### Computed outward shift of the neighbours and maximum shift of a host atom for a set of point defects in crystals that contain potassium

Every value in the table below is a calculated one: UPET was used with PET-OMat-S to obtain the outward shift of the neighbours and maximum shift of a host atom of 17 point defects in crystals that contain potassium.

| crystal | crystal structure | defect | mean outward shift of neighbours (Å) | max. shift of a host atom (Å) |
|---|---|---|---|---|
| K3Sb | Fm-3m | K vacancy (next to 4 K and 4 Sb), cell of 31 atoms | -0.53 | 1.114 |
| RbKPt4Se6 | R3m | Pt vacancy (6-fold site), cell of 23 atoms | 0.18 | 0.998 |
| CsKHCl | P4mm | H vacancy, cell of 31 atoms | 0.95 | 0.946 |
| KSn2Cl5 | I4/mcm | Cl vacancy (1-fold site), cell of 31 atoms | -0.47 | 0.695 |
| K3AuGe4 | Pmmn | Au-on-Ge antisite (site 2 of 2), cell of 32 atoms | -0.02 | 0.533 |
| KCuH3 | I4/mcm | H vacancy (1-fold site), cell of 29 atoms | 0.38 | 0.505 |
| KLaO2 | R-3m | La vacancy, cell of 27 atoms | 0.42 | 0.423 |
| K2GeAs2 | Ibam | Ge vacancy, cell of 29 atoms | 0.17 | 0.355 |
| KMgScN2 | P-4m2 | Mg vacancy, cell of 39 atoms | 0.16 | 0.349 |
| KNaNbSbO6 | F-43m | Na-on-Nb antisite, cell of 40 atoms | 0.10 | 0.338 |
| CsK3IBr3 | Pm-3m | K vacancy, cell of 31 atoms | 0.22 | 0.309 |
| K4Na2Al2As3P | Cm | Na vacancy, cell of 23 atoms | -0.09 | 0.296 |
| K2CuAs | Cmcm | As vacancy, cell of 31 atoms | -0.08 | 0.256 |
| KAuCl4 | P2_1/c | Cl vacancy (site 2 of 4), cell of 23 atoms | 0.07 | 0.250 |
| K2AgBi | Cmcm | Bi vacancy, cell of 31 atoms | -0.09 | 0.244 |
| K3Ca2SbO6 | Fddd | Ca vacancy, cell of 23 atoms | 0.18 | 0.200 |
| KLiHfN2 | P-4m2 | Li vacancy, cell of 29 atoms | 0.11 | 0.122 |

At one end of the range is the K vacancy in K3Sb, whose maximum shift of a host atom is largest in the table at 1.114 Å, and at the other end is the Li vacancy in KLiHfN2, whose maximum shift of a host atom is smallest, at 0.122 Å. We looked for a connection between outward shift of the neighbours and maximum shift of a host atom in these data but found none that is clear.